The table holds 7 crystals of space group P4/mmm that contain aluminium. It lists their Fermi velocity, Young's modulus and volume per atom. GPAW was used to compute these with PBE. Unlike the other values, the mean atomic mass is not computed. It comes from the formula alone.

```
crystal  mean Fermi velocity (×10⁵ m/s)  Young's modulus (GPa)  mean atomic mass (u)  volume per atom (Å³)
Al3Cu                             10.12                 119.20                  36.1                  15.1
AlFeCo2                            5.25                 262.83                  50.2                  11.7
HfAl                               5.14                 157.67                 102.7                  18.9
MnAl                               4.68                 206.89                  41.0                  13.3
ZrAlC2                             4.37                 258.63                  35.6                  11.7
TiAl                               3.64                 173.04                  37.4                  16.2
AlCoCu2                            3.40                 184.77                  53.3                  12.0
```

AlFeCo2 has the highest Young's modulus in the table, at 262.83 GPa. Al3Cu has the lowest, at 119.20 GPa. Crystals with a higher Young's modulus mostly have a smaller volume per atom. This is a tendency, not a strict rule. Compare HfAl with Al3Cu. The Young's modulus is higher for HfAl, at 157.67 GPa against 119.20 GPa. The volume per atom of HfAl, 18.9 Å³, is nevertheless larger than that of Al3Cu, 15.1 Å³.